The table covers 9 crystals of space group P6_3/mmc. Its columns give the volume per atom and elastic constant C44, computed with r2SCAN in GPAW.

```
crystal,volume per atom (Å³),C44 (GPa)
NaAuTe,26.68,6
NaAuSe,23.00,7
Na3Sb,29.14,9
NaCuAs,20.29,14
CsLiS,27.94,16
NaBeAs,18.76,20
KLiS,22.74,21
NaLiS,17.70,26
Si,20.22,53
```

Crystals with a higher elastic constant C44 tend to have a smaller volume per atom. The rule is not strict. Na3Sb is an exception. Its elastic constant C44 is higher than that of NaAuTe (9 GPa against 6 GPa). Yet its volume per atom is larger: 29.14 Å³ against 26.68 Å³. The elastic constant C44 ranges from 6 GPa for NaAuTe to 53 GPa for Si.